Work function and density of states near the Fermi level, computed for films that contain carbon

This table contains 18 films that contain carbon with their work function and density of states near the Fermi level, calculated with PBE in Quantum ESPRESSO 7.5.

| crystal | crystal structure | film | work function (eV) | DOS within 0.2 eV of the Fermi level (states/eV per atom) |
|---|---|---|---|---|
| Ti3Si2C(100) | – | 10 Å, C at the surface | 2.9 | 0.448 |
| Si2C(010) | C2/m | 9.7 Å | 4.5 | 0.234 |
| Nb2TeC(100) | Imm2 | 9.6 Å | 4.3 | 0.540 |
| WMoC(010) | P2_12_12 | 7.8 Å | 3.8 | 0.671 |
| MoSiC2(11-20) | P6_3mc | 4.7 Å | 4.7 | 0.329 |
| TiVBC(110) | – | 8 Å, Ti at the surface | 4.6 | 0.331 |
| ZrInCN(110) | – | 9 Å, In at the surface | 3.5 | 0.211 |
| Hf3Ta2W5C5(11-20) | – | 8 Å, Ta at the surface | 3.8 | 0.581 |
| TiC(110) | rock salt | 4.6 Å | 4.0 | 0.517 |
| Sc2Nb3C5(001) | – | 11 Å, Sc at the surface | 3.3 | 0.358 |
| Ta2NbC3(001) | I4/mmm | 20.2 Å | 3.8 | 0.312 |
| Ta2NbV2C5(010) | Immm | 4.4 Å | 3.5 | 0.459 |
| HfC(001) | rock salt | 13.9 Å | 4.1 | 0.129 |
| Ta3CN2(010) | Ama2 | 9.1 Å | 4.6 | 0.482 |
| TaNbC2(11-20) | R-3m | 9.5 Å | 3.9 | 0.385 |
| HfTi2CN2(110) | I4/mmm | 4.4 Å | 2.7 | 0.492 |
| Nb5CN4(001) | I4/m | 4.4 Å | 3.2 | 0.469 |
| TiMoC2(001) | – | 9 Å, Mo at the surface | 3.9 | 0.546 |

In this table, work function does not follow density of states near the Fermi level in any clear way. The largest work function in the table is that of MoSiC2(11-20) (4.7 eV), the smallest that of HfTi2CN2(110) (2.7 eV).